### A look at density, band gap and effective hole mass in crystals of space group P-3m1 that contain oxygen

Here are 11 crystals of space group P-3m1 that contain oxygen with their density, band gap and effective hole mass. Every value comes from a PBEsol calculation run in GPAW 26.7.0.

| crystal | density (g/cm³) | band gap (eV) | hole mass (mₑ) |
|---|---|---|---|
| LaAlO3 | 5.668 | 2.03 | 1.444 |
| Ba3HfTi2O9 | 6.960 | 2.15 | 1.140 |
| Hf2N2O | 11.393 | 1.75 | 0.302 |
| Hf2TiO6 | 9.057 | 1.86 | 0.699 |
| Mg2TiO4 | 3.354 | 4.39 | 2.512 |
| Hf2GeO6 | 9.516 | 2.14 | 0.967 |
| Mg2SiO4 | 3.167 | 4.65 | 3.181 |
| Y2SeO2 | 5.708 | 2.02 | 0.617 |
| YScO3 | 5.043 | 3.55 | 1.110 |
| LuYAl2O6 | 5.973 | 3.47 | 1.223 |
| Mg3ZnGe2O8 | 4.405 | 2.75 | 1.482 |

There is a clear tendency here for a higher density to come with a smaller effective hole mass. The trend does not hold for Ba3HfTi2O9 and Y2SeO2. With 6.960 g/cm³ against 5.708 g/cm³, Ba3HfTi2O9 is the one whose density is higher, but its effective hole mass is larger (1.140 mₑ against 0.617 mₑ). Of all the crystals here, Hf2N2O has the highest density (11.393 g/cm³) and Mg2SiO4 the lowest (3.167 g/cm³).